This table covers work function, mean nearest-neighbour distance and surface energy for 13 films with (100) faces that contain oxygen. The numbers come from calculations. They were run in the unnamed code with PBEsol.

```
crystal           crystal structure    film  work function (eV)  mean nearest-neighbour distance (Å)  surface energy (J/m²)
TiIrO4(100)                    Cmmm   9.6 Å               5.895                                1.919                   1.52
NbWO4(100)                     Cmmm   7.0 Å               5.240                                1.933                   1.48
LaInO(100)                   P4/nmm   6.1 Å               2.877                                2.526                   0.78
BaSrCa2Sb2O(100)               I4mm  12.0 Å               2.969                                2.740                   0.93
VO2(100)                       Pnma  13.9 Å               5.677                                1.823                   0.48
Ba2CuO3(100)                   Immm   9.4 Å               2.651                                2.122                   1.24
Ca2CuO3(100)                   Immm   8.1 Å               3.342                                1.991                   1.58
ThAgPO(100)                  P4/nmm   5.9 Å               3.611                                2.390                   1.61
SrCu2O3(100)                   Cmmm   5.9 Å               4.075                                1.993                   0.96
TiVO4(100)                  P-42_1m   6.8 Å               5.359                                1.819                   0.79
Li2VO2F(100)                   C2/m   8.8 Å               3.088                                1.911                   2.00
MgZn4O5(100)                   C2/m  17.4 Å               4.929                                2.032                   2.03
TaMoO4(100)                    Cmmm  13.9 Å               4.348                                1.964                   0.98
```

There is an inverse trend here. Where the mean nearest-neighbour distance is larger, the work function is mostly smaller. MgZn4O5(100) and Li2VO2F(100) break this trend. MgZn4O5(100) has the larger mean nearest-neighbour distance of the two, 2.032 Å against 1.911 Å. Yet its work function is larger: 4.929 eV against 3.088 eV. The top value of the work function belongs to TiIrO4(100): 5.895 eV. The bottom value belongs to Ba2CuO3(100): 2.651 eV. Split the table into two groups. The 3 crystals that contain copper have a mean work function of 3.356 eV. The rest average 4.399 eV. NbWO4(100) and Li2VO2F(100) have nearly the same mean nearest-neighbour distance: 1.933 Å and 1.911 Å. Their work function differs clearly: 5.240 eV and 3.088 eV.